Here you will find 10 point defects in crystals that contain hafnium together with their maximum atomic spin moment and maximum gap near the Fermi level. Every value comes from an HSE06@PBE calculation run in GPAW 26.7.0. Structure relaxation was done in an earlier step, using PBE.

| crystal | crystal structure | defect | max. spin moment of an atom (μB) | max. gap near the Fermi level (eV) |
|---|---|---|---|---|
| MgHf2ZnO6 | R3 | Mg vacancy, cell of 39 atoms | 0.20 | 4.8 |
| HfO2 | P2_1/c | Bi-doped, cell of 24 atoms | 0.18 | 3.8 |
| ZrHf3O8 | Pmm2 | N-doped, cell of 24 atoms | 0.23 | 3.3 |
| ZrHfO4 | Pban | Hf vacancy, cell of 23 atoms | 0.42 | 3.1 |
| HfGeO4 | Cmmm | Ge vacancy, cell of 23 atoms | 0.61 | 2.9 |
| HfSn3O8 | C2/m | 12.5% N | 0.31 | 2.9 |
| Zr3Hf3N4O6 | Cm | C-doped, cell of 32 atoms | 0.17 | 2.5 |
| Hf2GeO6 | C222 | 4.17% N | 0.27 | 2.3 |
| Ba2ZrHfO6 | P4/mmm | P-doped, cell of 30 atoms | 0.25 | 2.0 |
| Hf3Si3N8 | R3 | Ge-doped, cell of 28 atoms | 0.11 | 1.4 |

Of all entries, Ge-doped Hf3Si3N8 has the smallest maximum atomic spin moment and the Ge vacancy in HfGeO4 the largest, at 0.11 μB and 0.61 μB respectively. The maximum gap near the Fermi level does not follow the maximum atomic spin moment in any obvious pattern within this set.